# Table of band gap and surface energy for films that contain arsenic

For this exercise we computed the band gap and surface energy of 10 films that contain arsenic with PBE, using Quantum ESPRESSO, and collected the results in the following table.

| crystal | crystal structure | film | band gap (eV) | surface energy (J/m²) |
|---|---|---|---|---|
| SrPd2As2(100) | I4/mmm | 4.4 Å | 0.0 | 0.65 |
| Mo5As4(110) | I4/m | 20.5 Å | 0.0 | 0.96 |
| CoNiAs2(10-10) | P-3m1 | 9.4 Å | 0.0 | 0.88 |
| Sr2Ag2PbAs(11-20) | P-6m2 | 7.1 Å | 0.0 | 0.67 |
| Ga2In3As2P3(100) | Imm2 | 6.2 Å | 0.4 | 0.59 |
| ZnSnAsP(11-20) | R3m | 4.1 Å | 1.1 | 0.40 |
| ZnSnAs2(11-20) | P3m1 | 4.2 Å | 1.3 | 0.37 |
| Ga4As3P(010) | Cm | 4.0 Å | 1.6 | 0.46 |
| Al2SbAs(11-20) | P3m1 | 4.2 Å | 1.7 | 0.44 |
| Ga2AsN(11-20) | P3m1 | 3.6 Å | 2.0 | 0.02 |

The surface energy ranges from 0.02 J/m² for Ga2AsN(11-20) up to 0.96 J/m² for Mo5As4(110). As a rule, though not without exceptions, the crystals whose band gap is larger are those whose surface energy is lower. Not every pair follows the trend. Compare Ga4As3P(010) and ZnSnAsP(11-20): the band gap is 1.6 eV for Ga4As3P(010) and 1.1 eV for ZnSnAsP(11-20), while the surface energy is 0.46 J/m² and 0.40 J/m², so here the surface energy is higher for the crystal whose band gap is larger. The 3 crystals that contain gallium have a mean surface energy of 0.36 J/m², while the others average 0.62 J/m².